This page collects calculated values of Debye temperature, elastic constant C12 and volume per atom for 16 crystals that contain copper. All calculations were carried out in UPET with PET-OMat-S.

```json
[
  {"crystal": "Co4Ni3Cu (P-4m2)", "elastic Debye temperature (K)": 463.65, "C12 (GPa)": 138, "volume per atom (Å³)": 10.92},
  {"crystal": "Co2Ni3Cu3 (P-4m2)", "elastic Debye temperature (K)": 424.65, "C12 (GPa)": 154, "volume per atom (Å³)": 11.16},
  {"crystal": "MnFeNi3Cu3 (P-4m2)", "elastic Debye temperature (K)": 399.81, "C12 (GPa)": 131, "volume per atom (Å³)": 11.65},
  {"crystal": "Al2Co2Cu3 (R3m)", "elastic Debye temperature (K)": 386.98, "C12 (GPa)": 108, "volume per atom (Å³)": 12.40},
  {"crystal": "Cu6Au (R-3m)", "elastic Debye temperature (K)": 276.86, "C12 (GPa)": 119, "volume per atom (Å³)": 12.97},
  {"crystal": "Al2CuRu (P4/mmm)", "elastic Debye temperature (K)": 498.23, "C12 (GPa)": 116, "volume per atom (Å³)": 13.42},
  {"crystal": "AlCuIr (P3m1)", "elastic Debye temperature (K)": 330.33, "C12 (GPa)": 116, "volume per atom (Å³)": 13.86},
  {"crystal": "Ti2NiCu (P4/nmm)", "elastic Debye temperature (K)": 431.65, "C12 (GPa)": 121, "volume per atom (Å³)": 13.93},
  {"crystal": "MgCu2 (P6/mmm)", "elastic Debye temperature (K)": 322.96, "C12 (GPa)": 82, "volume per atom (Å³)": 14.47},
  {"crystal": "CuAg2Ru (P3m1)", "elastic Debye temperature (K)": 287.82, "C12 (GPa)": 127, "volume per atom (Å³)": 15.24},
  {"crystal": "ZrCu (CsCl type)", "elastic Debye temperature (K)": 233.04, "C12 (GPa)": 108, "volume per atom (Å³)": 17.40},
  {"crystal": "Cu3PS3 (R3c)", "elastic Debye temperature (K)": 282.31, "C12 (GPa)": 47, "volume per atom (Å³)": 17.71},
  {"crystal": "GaCu2AgSe4 (I-42m)", "elastic Debye temperature (K)": 179.26, "C12 (GPa)": 59, "volume per atom (Å³)": 23.01},
  {"crystal": "Mg2AlCuTe4 (I-42m)", "elastic Debye temperature (K)": 209.46, "C12 (GPa)": 32, "volume per atom (Å³)": 31.15},
  {"crystal": "CdCu2PbTe4 (I-42m)", "elastic Debye temperature (K)": 154.28, "C12 (GPa)": 35, "volume per atom (Å³)": 31.88},
  {"crystal": "K2CuPbBr6 (Fm-3m)", "elastic Debye temperature (K)": 122.53, "C12 (GPa)": 20, "volume per atom (Å³)": 33.52}
]
```

The volume per atom is largest for K2CuPbBr6 and smallest for Co4Ni3Cu, with values of 33.52 Å³ and 10.92 Å³ respectively. In general, the elastic constant C12 falls as the volume per atom rises, though not in every case. The trend does not hold for CuAg2Ru and Al2Co2Cu3. Although the volume per atom of CuAg2Ru is larger (15.24 Å³ compared with 12.40 Å³), its elastic constant C12 of 127 GPa is higher than the 108 GPa of Al2Co2Cu3. Splitting the table by whether the crystals contain nickel gives mean volumes per atom of 11.91 Å³ for those 4 and 19.75 Å³ for the rest. For ZrCu the volume per atom is 17.40 Å³ and the elastic constant C12 108 GPa. For Cu3PS3 the values are 17.71 Å³ and 47 GPa, so only the elastic constant C12 differs appreciably.